Comparing density, volume per atom and formation energy across crystals of space group Amm2

The table gives calculated density, volume per atom and formation energy for 7 crystals of space group Amm2. The calculations were done in VASP at the r2SCAN level. The mean atomic mass in the table is not a calculated result, since it follows directly from the formula.

| crystal | density (g/cm³) | volume per atom (Å³) | formation energy (eV/atom) | mean atomic mass (u) |
|---|---|---|---|---|
| PtWMo2 | 15.29 | 15.496 | -0.0494 | 143 |
| Mn3Al2Re | 9.25 | 12.114 | -0.0568 | 67 |
| Ni5IrWMo | 13.02 | 12.205 | -0.0789 | 96 |
| Nb6SiC2N3 | 7.44 | 12.112 | -0.6306 | 54 |
| Cs4Au4I3Br9 | 5.46 | 36.769 | -1.1173 | 121 |
| Ti3Nb2VN6 | 6.59 | 9.758 | -1.5694 | 39 |
| ZnCdGe4O10 | 5.76 | 11.311 | -1.6528 | 39 |

Cs4Au4I3Br9 comes out with the largest volume per atom in the table, 36.769 Å³, while Ti3Nb2VN6 has the smallest, 9.758 Å³. In general, the volume per atom and the mean atomic mass go up together, although not in every case. One case that goes against this is Cs4Au4I3Br9 compared with PtWMo2. With a volume per atom of 36.769 Å³ against 15.496 Å³, Cs4Au4I3Br9 has the larger volume per atom, but its mean atomic mass of 121 u is lower than the 143 u of PtWMo2. Ni5IrWMo and Nb6SiC2N3 have nearly the same volume per atom (12.205 Å³ and 12.112 Å³), but their mean atomic masses are clearly different (96 u and 54 u).